For 10 films with (11-20) faces, the surface energy and mean nearest-neighbour distance were calculated with rigid-ion Morse using LAMMPS, and the results are collected in the following table.

```
crystal         crystal structure    film  surface energy (J/m²)  mean nearest-neighbour distance (Å)
Al2O3(11-20)                  R3m   6.0 Å                   2.31                               1.7404
ScAlO3(11-20)                 R-3  10.2 Å                   2.07                               1.8615
MgSiO3(11-20)                 R3c   4.9 Å                   1.68                               1.7552
SrCa3O4(11-20)               R-3m   8.6 Å                   1.32                               2.3729
MgZn3O4(11-20)                R3m   4.8 Å                   1.29                               1.9113
MgO(11-20)               wurtzite  13.2 Å                   1.28                               1.9672
MgZn2O3(11-20)               P3m1   6.5 Å                   1.28                               1.9175
MgZnO2(11-20)                 R3m   8.1 Å                   1.28                               1.9306
Mg3ZnO4(11-20)               P3m1   6.6 Å                   1.25                               1.9402
MnZnO2(11-20)               P-6m2   7.1 Å                   0.98                               2.0285
```

The values of mean nearest-neighbour distance span the interval between Al2O3(11-20), at 1.7404 Å, and SrCa3O4(11-20), at 2.3729 Å. As a rule, though not without exceptions, the crystals whose mean nearest-neighbour distance is larger are those whose surface energy is lower. The comparison of SrCa3O4(11-20) with MgZn2O3(11-20) runs against this pattern. Although SrCa3O4(11-20) has a larger mean nearest-neighbour distance (2.3729 Å versus 1.9175 Å), its surface energy of 1.32 J/m² is higher than that of MgZn2O3(11-20) (1.28 J/m²). Although Al2O3(11-20) and MgSiO3(11-20) are almost equal in mean nearest-neighbour distance, at 1.7404 Å and 1.7552 Å, their surface energy differs markedly: 2.31 J/m² against 1.68 J/m².